This table brings together the density and volume per atom of 8 crystals of space group P6_3/mmc. The numbers come from calculations with PBEsol in the unnamed plane-wave code. Mean atomic masses are included for reference. They come from the formulas, not from the calculations.

```
crystal  mean atomic mass (u)  density (g/cm³)  volume per atom (Å³)
Ca                         40             1.64                  40.6
Yb                        173             8.83                  32.5
Na3Sb                      48             2.74                  28.9
Zr                         91             5.93                  25.5
Lu2Tl                     185            12.03                  25.5
Sc2Al                      39             3.13                  20.7
Si                         28             2.33                  20.0
Ti2CdC                     55             6.28                  14.6
```

There is a general tendency for a higher mean atomic mass to come with a higher density, with some exceptions. Compare Sc2Al with Ca: the density is higher for Sc2Al (3.13 g/cm³ against 1.64 g/cm³), while the mean atomic mass is lower (39 u against 40 u). Ca falls behind Sc2Al in density because its atoms take up more space, 40.6 Å³ per atom compared with 20.7 Å³. That more than makes up for their greater mass.